Computed with r2SCAN (GPAW 26.7.0): band gaps for 11 crystals that contain indium. Relaxation was done separately, with PBEsol. Mean atomic masses are from the formulas, not from the runs.

```
crystal            mean atomic mass (u)  band gap (eV)
Al2GaInO6 (P-3m1)                    33          3.356
YInO3 (R3c)                          50          3.324
GaInO3 (C2/m)                        47          2.362
AlInSe3 (R3c)                        76          0.816
In3AsP2 (Cc)                         80          0.767
Al2In2SbP3 (Cmm2)                    62          0.737
In4SbAs2P (I-4)                      95          0.221
Ga3InSb4 (P-43m)                    101          0.209
RbInPbP2 (P-4m2)                     94          0.000
ScInPd2 (Heusler)                    93          0.000
InAgSe2 (R-3m)                       95          0.000
```

Mean band gap: 3.014 eV for the 3 crystals that contain oxygen, 0.344 eV for the others. Where the mean atomic mass is higher, the band gap is mostly smaller. In4SbAs2P and ScInPd2 go against this: In4SbAs2P has the higher mean atomic mass (95 u vs 93 u), yet its band gap is larger (0.221 eV vs 0.000 eV). Ga3InSb4 and RbInPbP2 also break the trend: Ga3InSb4 has the higher mean atomic mass (101 u against 94 u), yet its band gap is larger (0.209 eV against 0.000 eV).